Listed below are 15 crystals that contain titanium with their volume per atom and density of states near the Fermi level. These are calculated values, obtained with r2SCAN+SOC in the unnamed code. The mean atomic mass follows from the formula alone and was not calculated.

<table>
<tr><th>crystal</th><th>structure</th><th>volume per atom (Å³)</th><th>DOS within 0.2 eV of the Fermi level (states/eV per atom)</th><th>mean atomic mass (u)</th></tr>
<tr><td>ZrHfTi2Si4</td><td>Pm</td><td>16.02</td><td>0.252</td><td>59.7</td></tr>
<tr><td>Ti3WC4</td><td>I4/mmm</td><td>10.10</td><td>0.283</td><td>46.9</td></tr>
<tr><td>Ti3MoC4</td><td>I4/mmm</td><td>10.11</td><td>0.289</td><td>35.9</td></tr>
<tr><td>TiTaNbAl5</td><td>P4/mmm</td><td>16.11</td><td>0.322</td><td>57.1</td></tr>
<tr><td>HfTi3N4</td><td>Pmmm</td><td>10.10</td><td>0.383</td><td>47.3</td></tr>
<tr><td>TiNbAl4</td><td>Amm2</td><td>15.86</td><td>0.387</td><td>41.5</td></tr>
<tr><td>Sr2Ti2Sb2OF2</td><td>I4/mmm</td><td>19.65</td><td>0.405</td><td>63.2</td></tr>
<tr><td>ZrTi3N4</td><td>Cmmm</td><td>10.17</td><td>0.427</td><td>36.4</td></tr>
<tr><td>HfTi2WSi4</td><td>Pm</td><td>14.98</td><td>0.475</td><td>71.3</td></tr>
<tr><td>TiNb2WC4</td><td>P3m1</td><td>12.73</td><td>0.514</td><td>58.2</td></tr>
<tr><td>TiTaMo4</td><td>Cmmm</td><td>16.00</td><td>0.560</td><td>102.1</td></tr>
<tr><td>TiTa3Si2</td><td>Fmm2</td><td>15.82</td><td>0.573</td><td>107.8</td></tr>
<tr><td>TiAu7Pt</td><td>Imm2</td><td>17.01</td><td>0.630</td><td>180.2</td></tr>
<tr><td>Ti3Cu2W</td><td>P4/mmm</td><td>14.90</td><td>1.173</td><td>75.8</td></tr>
<tr><td>Ti3Sn</td><td>Cu3Au type</td><td>17.92</td><td>1.269</td><td>65.6</td></tr>
</table>

The density of states near the Fermi level ranges from 0.252 states/eV per atom for ZrHfTi2Si4 to 1.269 states/eV per atom for Ti3Sn. The mean atomic mass and the density of states near the Fermi level tend to rise together: crystals with a higher mean atomic mass mostly show a higher density of states near the Fermi level. An exception can be seen in ZrHfTi2Si4, whose mean atomic mass (59.7 u) is higher than that of ZrTi3N4 (36.4 u), while its density of states near the Fermi level (0.252 states/eV per atom) is lower than that of ZrTi3N4 (0.427 states/eV per atom).